This table lists 10 sheets that contain magnesium with their ionisation energy, energy above the bulk and electron affinity. All values were calculated with PBE+D3(BJ) in VASP.

| crystal | form | ionisation energy (eV) | energy above the bulk (J/m²) | electron affinity (eV) |
|---|---|---|---|---|
| MgAl2S4 | 2 layers | 5.32 | 0.29 | 3.2 |
| MgSe3N | single layer | 5.43 | 0.44 | 5.3 |
| MgZnI4 | 2 layers | 6.16 | 0.23 | 4.2 |
| Mg2SnBr6 | 2 layers | 6.23 | 0.19 | 3.4 |
| Mg4I5Br3 | 2 layers | 6.38 | 0.21 | 2.7 |
| MgBr2 | 4 layers | 7.27 | 0.22 | 2.7 |
| Mg2Br3Cl | 2 layers | 7.30 | 0.21 | 2.5 |
| MgCdCl4 | 5 layers | 7.85 | 0.20 | 3.9 |
| MgCd2Cl6 | 3 layers | 7.93 | 0.20 | 4.1 |
| CaMgCl4 | 2 layers | 8.07 | 0.20 | 2.7 |

Crystals with a higher ionisation energy mostly have a lower energy above the bulk, though not every pair follows this. Against this tendency, Mg2Br3Cl has a higher ionisation energy than Mg2SnBr6 (7.30 eV against 6.23 eV) but a higher energy above the bulk (0.21 J/m² against 0.19 J/m²). At the top end of the energy above the bulk range stands MgSe3N with 0.44 J/m². The bottom end is Mg2SnBr6 with 0.19 J/m².